The table below lists the volume per atom, maximum zone-centre phonon frequency without LO shift, elastic constant C13 and elastic constant C12 of 13 crystals that contain aluminium, all of which were calculated with PET-OMat-S in UPET.

```
crystal      structure  volume per atom (Å³)  max. phonon at Γ, no LO shift (cm⁻¹)  C13 (GPa)  C12 (GPa)
Al3IrW            I4mm                14.725                                374.44     142.78     246.82
Al3CoPtRh         P4mm                13.343                                384.39     163.74     160.11
NbAlC2          P6_3mc                13.348                                779.13     113.54     138.56
Mn3Al2Co6Sb      P-3m1                12.192                                340.07     104.66     120.34
Al4GaCu5        P4/mmm                13.442                                353.78     105.86     109.44
Al2Co5Cu          P3m1                11.758                                367.28      92.74     107.08
TiAl2Ag          I-4m2                16.459                                302.24      83.37      88.98
Al2Ga2SbN3        P3m1                14.885                                699.12      29.44      87.28
ScHfAl          P4/nmm                21.970                                264.12      47.96      82.15
Ti6AlGaC2       P4/mmm                14.508                                701.54      74.79      76.65
V2AlN         P6_3/mmc                11.805                                585.71     121.96      55.29
Sc3Al3Ga2Pt      P-62m                17.916                                355.81      65.40      47.17
Al3CuAs2Se2      P-4m2                22.840                                385.71      49.66      27.60
```

- The volume per atom spans a range from 11.758 Å³ for Al2Co5Cu up to 22.840 Å³ for Al3CuAs2Se2.
- On the whole, the volume per atom is smaller where the elastic constant C13 is higher, even if not every pair of crystals follows this pattern.
- An exception to the trend appears when Al3IrW is compared with Al2Co5Cu. The elastic constant C13 of Al3IrW, 142.78 GPa, is higher than that of Al2Co5Cu, 92.74 GPa, and still its volume per atom is larger, 14.725 Å³ against 11.758 Å³.